## Data memo: maximum zone-centre phonon frequency without LO shift, density, formation energy and minimum optical phonon frequency of crystals of four elements

Calculations with MACE-MPA-0+D3(BJ) in MACE 0.3.16 gave the maximum zone-centre phonon frequency without LO shift, density, formation energy and minimum optical phonon frequency shown below for 14 crystals of four elements.

```
crystal,structure,"max. phonon at Γ, no LO shift (cm⁻¹)",density (g/cm³),formation energy (eV/atom),min. optical phonon at Γ (cm⁻¹)
AlB3PN3,Pmm2,1113,2.52,-0.5652,-232.8
AgAuI2O8,R3m,757,2.91,-0.1342,-119.9
Al2GaBN4,Amm2,1118,3.08,-0.5455,-172.1
K3Ca2SbO6,Fddd,581,3.84,-2.2977,83.8
Mg2Ga2Te2S3,P-3m1,423,4.19,-0.9475,28.4
Zn3BeCd4S8,Pm,507,4.42,-0.7571,34.0
Mn2CuAsSe4,Cm,238,5.17,-0.2298,18.8
BaCaZr2O6,I-42m,762,5.33,-3.4383,-111.6
Y2Sc4InN7,I4mm,621,5.43,-1.6675,86.2
Ca2SnPbO6,Fm-3m,818,5.89,-2.0170,-252.8
Nb2PbAs2O9,I4/mmm,887,6.24,-1.9222,-251.9
LaLuNb2O8,C2,789,6.73,-3.3074,103.2
ZrAl2PbO6,R32,761,6.99,-2.7629,-245.0
ScTaPb2O6,Pmm2,725,8.81,-2.5574,-75.3
```

As a rule, the density is lower for the crystals whose formation energy is higher. The tendency does not hold for Mn2CuAsSe4 and K3Ca2SbO6. Although Mn2CuAsSe4 has the higher formation energy, -0.2298 eV/atom against -2.2977 eV/atom, its density of 5.17 g/cm³ is higher than the 3.84 g/cm³ of K3Ca2SbO6. The density ranges from 2.52 g/cm³ for AlB3PN3 to 8.81 g/cm³ for ScTaPb2O6. Negative entries in the phonon frequency table represent imaginary frequencies. Where these occur, the structure is dynamically unstable as given.